The table lists the density of states near the Fermi level and maximum atomic spin moment of 9 crystals that contain sulfur, calculated with LDA in GPAW 26.7.0 with local orbitals. The crystal structures had been relaxed with PBE+D3(BJ) beforehand. Mean atomic masses are obtained from the formulas, independently of any calculation.

\begin{tabular}{lrrrr}
\hline
crystal & structure & DOS within 0.2 eV of the Fermi level (states/eV per atom) & max. spin moment of an atom (μB) & mean atomic mass (u) \\
\hline
VSeS & P-6m2 & 1.022 & 0.0 & 54 \\
VBiS4 & P-6m2 & 0.898 & 0.3 & 65 \\
Re2TeS3 & P3m1 & 0.788 & 0.0 & 99 \\
TiVTe2S2 & P3m1 & 0.682 & 0.2 & 70 \\
VMoS4 & P-6m2 & 0.514 & 0.0 & 46 \\
VMoSe2S2 & P-6m2 & 0.461 & 0.4 & 61 \\
VWTe2S2 & P3m1 & 0.435 & 0.5 & 92 \\
VWSe2S2 & P-6m2 & 0.411 & 0.5 & 76 \\
VSn2Se3S3 & P3m1 & 0.276 & 1.1 & 69 \\
\hline
\end{tabular}

A larger maximum atomic spin moment generally goes with a lower density of states near the Fermi level. VBiS4 and VMoS4 run against this tendency. VBiS4 has the larger maximum atomic spin moment, 0.3 μB against 0.0 μB, but its density of states near the Fermi level, 0.898 states/eV per atom, is higher than the 0.514 states/eV per atom of VMoS4.